## Results for films that contain iron: surface energy and mean nearest-neighbour distance

The table below lists the surface energy and mean nearest-neighbour distance of 15 films that contain iron. All values were calculated with MACE-MPA-0 in MACE.

```
crystal,crystal structure,film,surface energy (J/m²),mean nearest-neighbour distance (Å)
FeCoB2(100),Pmn2_1,4.5 Å,2.74,1.95
AlFeMo(100),I4mm,7.1 Å,2.66,2.48
Fe2Co5(100),C2/m,11.8 Å,2.64,2.43
FeNiB2(010),P2_1/m,7.5 Å,2.57,1.93
Fe2Ni3(100),C2/m,3.6 Å,2.06,2.43
Fe3CoNiPd(010),Amm2,5.6 Å,1.99,2.50
FeSi(001),P2_13,4.5 Å,1.98,2.26
FeAs2(100),Pnnm,13.1 Å,1.81,2.31
MnAl2Fe(110),P4/mmm,8.1 Å,1.79,2.51
Mn2FeSn(100),Ama2,8.6 Å,1.27,2.59
LaMnFeGe2(100),I-4m2,8.2 Å,1.24,2.50
VFe2N3(11-20),P3m1,4.5 Å,1.16,1.78
FePtSiGe(100),P2_1,14.2 Å,1.03,2.36
LiZnFe2As2(110),Pmma,5.8 Å,0.98,2.43
FePdAs2Se2(100),P2_1,17.5 Å,0.66,2.39
```

Sorting the crystals by mean nearest-neighbour distance leaves their surface energies without a recognizable pattern. At 2.74 J/m², the surface energy of FeCoB2(100) is the highest in the table. At the other end stands FePdAs2Se2(100), with 0.66 J/m². Averaged over the 3 crystals that contain cobalt, the surface energy is 2.46 J/m². For the remaining crystals the mean is 1.60 J/m².